## Crystals that contain indium: calculated minimum direct gap and effective hole mass

Here we give the minimum direct gap and effective hole mass for 15 crystals that contain indium. These are calculated values, obtained with RPBE in SIESTA. The atomic positions and cell shapes had already been relaxed with PBE, not with the method used for these calculations.

| crystal | minimum direct gap (eV) | hole mass (mₑ) |
|---|---|---|
| Al2In2AsP3 (R3m) | 1.5 | 0.2 |
| Al3GaIn2N6 (P31m) | 1.6 | 0.5 |
| Al2In4As3P3 (P3m1) | 0.6 | 0.2 |
| Al3InN4 (P3m1) | 1.5 | 0.7 |
| Ga3InN4 (P3m1) | 0.7 | 0.4 |
| Al2GaInO6 (R3) | 3.2 | 1.8 |
| ScInO3 (C2/m) | 2.9 | 2.8 |
| YAl2In2N5 (Cm) | 1.5 | 1.5 |
| Al2Ga2InSb5 (Cm) | 0.4 | 0.1 |
| In5AsP4 (Imm2) | 0.5 | 0.1 |
| Sc5InN6 (C2/m) | 1.3 | 0.5 |
| YSc4Al2InN8 (Cm) | 2.5 | 2.5 |
| Sc3InN4 (P-6m2) | 1.3 | 0.3 |
| Y9Sc2InN12 (C2/m) | 1.1 | 0.4 |
| Ga2In3As2P3 (Imm2) | 0.4 | 0.1 |

Where the effective hole mass is larger, the minimum direct gap is usually larger too. The rule does not hold for every pair. Although Ga3InN4 has the larger effective hole mass (0.4 mₑ, compared with 0.2 mₑ for Al2In2AsP3), its minimum direct gap of 0.7 eV is smaller than the 1.5 eV of Al2In2AsP3. The 4 crystals that contain phosphorus have a mean effective hole mass of 0.2 mₑ, compared with 1.0 mₑ for the rest. Some of the crystals considered here exist only on paper, and calculations like these do not show which of them can be made.